Effective electron mass, density, minimum direct gap and volume per atom calculated for crystals that contain nitrogen

We calculated the effective electron mass, density, minimum direct gap and volume per atom of 12 crystals that contain nitrogen with optB88-vdW, using SIESTA, and collect the results in the table below.

```
crystal           electron mass (mₑ)  density (g/cm³)  minimum direct gap (eV)  volume per atom (Å³)
Ga2InN3 (I-4m2)                0.067             6.17                      0.5                  13.3
B2PN (P-4m2)                   0.337             3.09                      0.7                   8.9
InBN2 (R3m)                    0.160             5.83                      0.8                  10.9
Ga3InB2N6 (P3m1)               0.274             5.61                      1.0                  10.6
YScIn2N4 (Cm)                  0.133             6.58                      1.0                  13.2
YScIn2N4 (Pmm2)                0.189             6.58                      1.2                  13.2
Y3AlN4 (Cm)                    0.314             4.56                      1.8                  15.9
Zn2InPN4 (I-4)                 0.230             5.75                      1.9                  12.0
HfIN (R-3m)                    1.036             8.36                      2.1                  21.2
NaH2N (P4_2/ncm)               0.376             1.71                      2.4                   9.5
HfNCl (R-3m)                   0.953             7.34                      2.5                  17.2
LiH2N (P4_2/ncm)               0.508             1.31                      3.4                   7.3
```

A larger minimum direct gap is, for most of the crystals, accompanied by a larger effective electron mass. This trend is not without exceptions. YScIn2N4 (Pmm2) has a larger minimum direct gap than B2PN (1.2 eV against 0.7 eV), yet its effective electron mass is smaller (0.189 mₑ against 0.337 mₑ).

Not every crystal treated here is necessarily one that can be made, since calculations of this kind do not show this, and some exist only on paper.